### Values of elastic constant C11 and density for crystals of space group R-3m that contain copper

This table contains calculated elastic constant C11 and density for 13 crystals of space group R-3m that contain copper. Method: SevenNet-l3i5. Code: SevenNet 0.13.0.

```json
[
  {"crystal": "TlCu3O2", "C11 (GPa)": 65.58, "density (g/cm³)": 7.173},
  {"crystal": "InCu3O2", "C11 (GPa)": 72.99, "density (g/cm³)": 6.034},
  {"crystal": "AlCuSe2", "C11 (GPa)": 81.08, "density (g/cm³)": 4.582},
  {"crystal": "Cu2H3BrO3", "C11 (GPa)": 84.54, "density (g/cm³)": 4.162},
  {"crystal": "TiCu", "C11 (GPa)": 127.29, "density (g/cm³)": 6.195},
  {"crystal": "NbCu", "C11 (GPa)": 133.25, "density (g/cm³)": 8.196},
  {"crystal": "GaCu2Ag4Si", "C11 (GPa)": 134.39, "density (g/cm³)": 8.585},
  {"crystal": "Mg2Cu3Au", "C11 (GPa)": 141.00, "density (g/cm³)": 7.729},
  {"crystal": "Cu3Pd3Sn2", "C11 (GPa)": 148.31, "density (g/cm³)": 9.847},
  {"crystal": "Cu2SeO", "C11 (GPa)": 149.29, "density (g/cm³)": 7.162},
  {"crystal": "Al2Cu3Ag3", "C11 (GPa)": 152.16, "density (g/cm³)": 7.877},
  {"crystal": "Al2Cu3Ru3", "C11 (GPa)": 257.39, "density (g/cm³)": 8.373},
  {"crystal": "Co6Cu", "C11 (GPa)": 290.89, "density (g/cm³)": 8.943}
]
```

A higher elastic constant C11 mostly goes with a higher density in these crystals. Counter to this, Cu2SeO combines a higher elastic constant C11 than NbCu (149.29 GPa against 133.25 GPa) with a lower density (7.162 g/cm³ against 8.196 g/cm³). Within the table, the 4 crystals that contain oxygen show a mean density of 6.133 g/cm³, compared with 7.814 g/cm³ for those that do not.